Here are 10 single layers, each with its minimum direct gap, electron affinity and ionisation energy as calculated by LDA. The calculations were run in GPAW 26.7.0. Before these calculations, each structure was relaxed with another method, r2SCAN+rVV10.

\begin{tabular}{lrrr}
\hline
crystal & minimum direct gap (eV) & electron affinity (eV) & ionisation energy (eV) \\
\hline
CoSbS3 & 0.3 & 5.08 & 5.370 \\
Ge2Sb2Se5 & 0.7 & 4.95 & 5.467 \\
Sn2TeSe & 0.9 & 3.60 & 4.546 \\
SnSe & 1.1 & 3.67 & 4.687 \\
PdS2 & 1.6 & 4.68 & 5.779 \\
GeO & 2.1 & 3.82 & 5.831 \\
CdH2O2 & 2.2 & 2.39 & 4.561 \\
TlI & 2.6 & 2.84 & 5.470 \\
CdI2 & 2.7 & 3.88 & 6.369 \\
BN & 4.5 & 1.54 & 6.051 \\
\hline
\end{tabular}

The electron affinity and the minimum direct gap are broadly linked in an inverse way, in that crystals with a larger electron affinity mostly show a smaller minimum direct gap. The tendency does not hold everywhere. Compared with Sn2TeSe, CdI2 has a larger electron affinity (3.88 eV against 3.60 eV) but a larger minimum direct gap (2.7 eV against 0.9 eV).